For this table we took 14 crystals that contain platinum and ran EAM calculations in LAMMPS to get their Young's moduli. We did not compute the mean atomic mass. We just read it off the chemical formula. The calculations said nothing about whether all of these crystals can be made. A few of them exist only on paper.

\begin{tabular}{lrr}
\hline
crystal & Young's modulus (GPa) & mean atomic mass (u) \\
\hline
AgAu3Pt (P1) & 88.0 & 178.77 \\
Pt5Mo (P-62m) & 139.2 & 178.56 \\
FeCoNiPt (Pmmm) & 142.0 & 92.14 \\
Co2NiCuPt2 (Pmn2\_1) & 149.2 & 105.04 \\
Fe3Ni4Pt (P4/mmm) & 151.3 & 74.67 \\
Fe3CoNi6Pt2 (Pm) & 154.3 & 80.73 \\
CoNi2PdPt (Pm) & 155.9 & 95.56 \\
Co10NiPt5 (Pm) & 159.2 & 101.46 \\
Co2NiPt3 (Cmmm) & 171.9 & 126.97 \\
CoPt (Imm2) & 182.7 & 127.01 \\
CoPt (R-3m) & 184.2 & 127.01 \\
CoNiPt4 (P4/nmm) & 187.5 & 149.66 \\
FeNi6Pt (R-3m) & 191.7 & 75.39 \\
CoNi9Pt2 (P4/mmm) & 195.3 & 81.44 \\
\hline
\end{tabular}

We looked for a link between mean atomic mass and Young's modulus and, for these crystals, did not find a clear one.